Calculated work function and density of states near the Fermi level for films that contain sulfur

The table lists work function and density of states near the Fermi level for 12 films that contain sulfur. All values are calculated with PBE in VASP.

```
crystal	crystal structure	film	work function (eV)	DOS within 0.2 eV of the Fermi level (states/eV per atom)
CuS(0001)	P6_3/mmc	22.0 Å	3.74	0.26
CrS2(110)	I-42d	7.2 Å	5.67	0.33
GaW4S8(001)	F-43m	4.9 Å	4.37	0.40
PdSbS(001)	P2_13	9.4 Å	4.76	0.44
TaTeS(001)	F-43m	5.3 Å	4.68	0.50
ZrS(110)	P4/nmm	5.1 Å	3.19	0.57
TiCrS2(10-10)	P-3m1	8.8 Å	4.39	0.59
NiS2(001)	Pnma	11.1 Å	5.14	0.68
Pd4S(100)	P-42_1c	7.8 Å	4.93	0.74
CoSbS(100)	Pmn2_1	7.3 Å	4.79	0.78
Co3Te4S2(010)	–	9 Å, S at the surface	5.02	0.86
KNi2S2(101)	I4/mmm	7.3 Å	4.18	0.92
```

Work function ranges from 3.19 eV for ZrS(110) to 5.67 eV for CrS2(110). In this table, work function does not follow density of states near the Fermi level in any clear way.